# Mean nearest-neighbour distance and density of states near the Fermi level of films that contain tungsten

The table gives calculated values of the mean nearest-neighbour distance and density of states near the Fermi level for 6 films that contain tungsten. The calculations were done in VASP with PBEsol.

| crystal | crystal structure | film | mean nearest-neighbour distance (Å) | DOS within 0.2 eV of the Fermi level (states/eV per atom) |
|---|---|---|---|---|
| WB2(10-10) | P6_3/mmc | 7.6 Å | 1.890 | 0.289 |
| IrWO4(100) | Cmmm | 6.5 Å | 1.925 | 0.513 |
| WMoSi4(010) | Cmmm | 15.6 Å | 2.559 | 0.311 |
| NbWSi4(100) | Cmmm | 9.1 Å | 2.579 | 0.562 |
| NbWSi2Ge2(100) | – | 12 Å, Ge at the surface | 2.600 | 0.567 |
| WMo2(001) | Fmmm | 20.2 Å | 2.681 | 0.714 |

Crystals with a larger mean nearest-neighbour distance mostly have a higher density of states near the Fermi level as well, although this is a tendency and not a strict rule. WMoSi4(010) departs from this tendency: its mean nearest-neighbour distance is larger than that of IrWO4(100) (2.559 Å against 1.925 Å), yet its density of states near the Fermi level is lower (0.311 states/eV per atom against 0.513 states/eV per atom).